### Calculated mean nearest-neighbour distance, band gap and energy above the bulk for sheets that contain zirconium

Here 15 sheets that contain zirconium appear with their mean nearest-neighbour distance, band gap and energy above the bulk, each computed with LDA using SIESTA 5.4.2.

| crystal | form | mean nearest-neighbour distance (Å) | band gap (eV) | energy above the bulk (J/m²) |
|---|---|---|---|---|
| ZrS2 | 2 layers | 2.535 | 0.807 | 0.3 |
| ZrSe2 | 4 layers | 2.671 | 0.199 | 0.3 |
| ZrTiTe4 | 2 layers | 2.778 | 0.000 | 0.4 |
| ZrTeSe | 3 layers | 2.735 | 0.000 | 0.3 |
| ZrHfTeSe3 | 2 layers | 2.676 | 0.000 | 0.3 |
| ZrSnTe2Se2 | 2 layers | 2.768 | 0.000 | 0.3 |
| ZrTiTe2Se2 | single layer | 2.633 | 0.000 | 0.4 |
| ZrHfSe4 | single layer | 2.647 | 0.354 | 0.3 |
| ZrSnSe2S2 | 2 layers | 2.569 | 0.000 | 0.2 |
| ZrBrN | single layer | 2.322 | 1.698 | 0.2 |
| ZrSn3S8 | 2 layers | 2.560 | 0.539 | 0.3 |
| ZrSnS4 | 2 layers | 2.544 | 0.000 | 0.3 |
| ZrIN | single layer | 2.392 | 1.194 | 0.2 |
| ZrSeS2 | 2 layers | 2.411 | 0.216 | 0.2 |
| Zr2HfSe6 | single layer | 2.651 | 0.403 | 0.3 |

A larger mean nearest-neighbour distance tends to go with a smaller band gap. Compare Zr2HfSe6 with ZrSnS4: Zr2HfSe6 has the larger mean nearest-neighbour distance (2.651 Å versus 2.544 Å) but the larger band gap (0.403 eV versus 0.000 eV). ZrS2 and ZrSnS4 have nearly the same mean nearest-neighbour distance (2.535 Å and 2.544 Å) but clearly different band gaps (0.807 eV and 0.000 eV). Averaged over the 9 crystals that contain selenium, the band gap is 0.130 eV. The remaining crystals average 0.706 eV.